To get a feel for how such data can be read, we start from a table of 10 films that contain platinum. Their work function, surface energy and density of states near the Fermi level were calculated with PBE in Quantum ESPRESSO 7.5.

\begin{tabular}{lrrrrr}
\hline
crystal & crystal structure & film & work function (eV) & surface energy (J/m²) & DOS within 0.2 eV of the Fermi level (states/eV per atom) \\
\hline
PdPt(110) & I4\_1/amd & 5.6 Å & 5.2 & 1.8 & 2.3 \\
CuPt(11-20) & R-3m & 9.6 Å & 4.9 & 1.9 & 0.6 \\
Cu2Pt(010) & Immm & 9.2 Å & 5.0 & 1.6 & 0.6 \\
PtGe(100) & Pnma & 5.8 Å & 4.9 & 1.2 & 0.6 \\
NiPtSi(110) & I-4m2 & 9.8 Å & 5.0 & 1.4 & 0.5 \\
Al3PtIr(11-20) & P3m1 & 6.3 Å & 4.7 & 1.5 & 0.4 \\
Cu6Pt(100) & C2/m & 4.3 Å & 4.7 & 1.4 & 0.4 \\
Al3CuPt(11-20) & P3m1 & 8.5 Å & 4.6 & 1.2 & 0.3 \\
PtIrGe2(010) & Pmc2\_1 & 12.5 Å & 4.8 & 1.6 & 0.2 \\
LuPtBi(110) & half-Heusler & 11.8 Å & 3.8 & 1.0 & 0.2 \\
\hline
\end{tabular}

As a rule of thumb for this table, a higher density of states near the Fermi level mostly comes with a larger work function, even if not every pair of crystals follows it. Not every pair follows the trend, however. CuPt(11-20) has a higher density of states near the Fermi level than NiPtSi(110), with 0.6 states/eV per atom compared with 0.5 states/eV per atom, but its work function of 4.9 eV is smaller than the 5.0 eV of NiPtSi(110).